### Calculated mean nearest-neighbour distance and Debye temperature for crystals of the Cu3Au type

We calculated the mean nearest-neighbour distance and Debye temperature of 9 crystals of the Cu3Au type with CHGNet 0.3.0, using the chgnet package, and the results are collected in the table.

| crystal | mean nearest-neighbour distance (Å) | elastic Debye temperature (K) |
|---|---|---|
| GaPt3 | 2.79 | 123 |
| NbRh3 | 2.76 | 289 |
| Ru3Mo | 2.73 | 242 |
| Ag3Hg | 3.00 | 118 |
| NbCo3 | 2.58 | 377 |
| MgAg3 | 2.95 | 168 |
| Ni3Si | 2.47 | 367 |
| Pt3Sn | 2.87 | 116 |
| NbIr3 | 2.78 | 208 |

The largest mean nearest-neighbour distance in the table belongs to Ag3Hg, at 3.00 Å, and the smallest to Ni3Si, at 2.47 Å. As a rule, though not a strict one, the crystals with a higher Debye temperature are those with a smaller mean nearest-neighbour distance. NbRh3 does not fit this tendency: its Debye temperature is higher than that of Ru3Mo (289 K against 242 K), yet its mean nearest-neighbour distance is larger (2.76 Å against 2.73 Å).